Crystals of space group Cm that contain phosphorus: calculated band gaps

Using r2SCAN in VASP, we calculated the band gaps of 11 crystals of space group Cm that contain phosphorus, which the table below summarizes. The crystal structures had been relaxed with PBEsol before these calculations. The column of mean atomic mass is determined by the formula, not by the calculations.

```
crystal,mean atomic mass (u),band gap (eV)
Al5In3Bi2Sb4P2,90.39,0.25
GaInSbP,84.32,0.73
In4AsP3,78.39,0.82
Ga4InSb2P3,73.02,0.77
TaNb5AsP5,72.94,0.00
CdGeP2,61.75,0.00
AlIn2P3,58.26,1.83
Al6Sb3AsP2,55.34,0.86
AlGa2InP4,50.64,1.60
Al3Ga2In3PN7,43.37,0.00
AlInB4P3N3,26.67,0.00
```

Although their mean atomic mass is almost equal, at 73.02 u for Ga4InSb2P3 and 72.94 u for TaNb5AsP5, the two differ clearly in band gap: 0.77 eV against 0.00 eV. No systematic trend connects the mean atomic mass with the band gap in the table.